This table holds the surface energy and mean nearest-neighbour distance of 11 films with (11-20) faces that contain molybdenum, calculated with PET-OMat-S in UPET 0.3.1.

| crystal | crystal structure | film | surface energy (J/m²) | mean nearest-neighbour distance (Å) |
|---|---|---|---|---|
| CoNiMoSi3(11-20) | R3m | 3.8 Å | 1.566 | 2.293 |
| TiMoCS(11-20) | P-6m2 | 4.8 Å | 1.661 | 2.148 |
| HfMoN2(11-20) | P-6m2 | 8.8 Å | 1.824 | 2.114 |
| CrWMo2N4(11-20) | P-3m1 | 5.6 Å | 1.912 | 2.017 |
| CrMo3N4(11-20) | P-6m2 | 4.2 Å | 2.128 | 2.007 |
| MoN(11-20) | P6_3/mmc | 4.2 Å | 2.137 | 2.070 |
| ZrMoCN(11-20) | P3m1 | 4.5 Å | 2.249 | 2.011 |
| RhMo(11-20) | WC type | 6.9 Å | 2.539 | 2.623 |
| TaNbMo3(11-20) | R3m | 6.8 Å | 2.672 | 2.679 |
| MoC(11-20) | WC type | 8.7 Å | 3.450 | 2.120 |
| WMo2C3(11-20) | P-6m2 | 8.6 Å | 3.540 | 2.122 |

Set side by side, the surface energies and mean nearest-neighbour distances of these crystals show no clear pattern. TaNbMo3(11-20) has the largest mean nearest-neighbour distance in the table, 2.679 Å, and CrMo3N4(11-20) has the smallest mean nearest-neighbour distance, 2.007 Å.